For 10 crystals of two elements we have calculated the elastic constant C33 and transverse speed of sound with vdW-DF-C09, and the runs were done in SIESTA. The results are tabulated below.

```
crystal  structure  C33 (GPa)  transverse speed of sound (km/s)
PdPb2       I4/mmm       67.7                              1.03
In2Te5        I4/m       54.4                              1.50
AgAu        P4/mmm      166.2                              1.54
BiSb           R3m       43.6                              1.55
InP       wurtzite      124.7                              2.52
RuW        WC type      628.9                              2.85
Ge3C          P3m1      218.0                              2.97
GaP       wurtzite      173.2                              3.49
Al2Ru       I4/mmm      288.4                              4.51
BP        wurtzite      447.6                              7.33
```

The transverse speed of sound is highest for BP (7.33 km/s) and lowest for PdPb2 (1.03 km/s). There is a general tendency in the table for a higher elastic constant C33 to go with a higher transverse speed of sound, although it does not hold for every pair. PdPb2 goes against this: its elastic constant C33 is higher than that of BiSb (67.7 GPa against 43.6 GPa), yet its transverse speed of sound is lower (1.03 km/s against 1.55 km/s). The 3 crystals that contain phosphorus have a mean transverse speed of sound of 4.45 km/s, against 2.28 km/s for the others.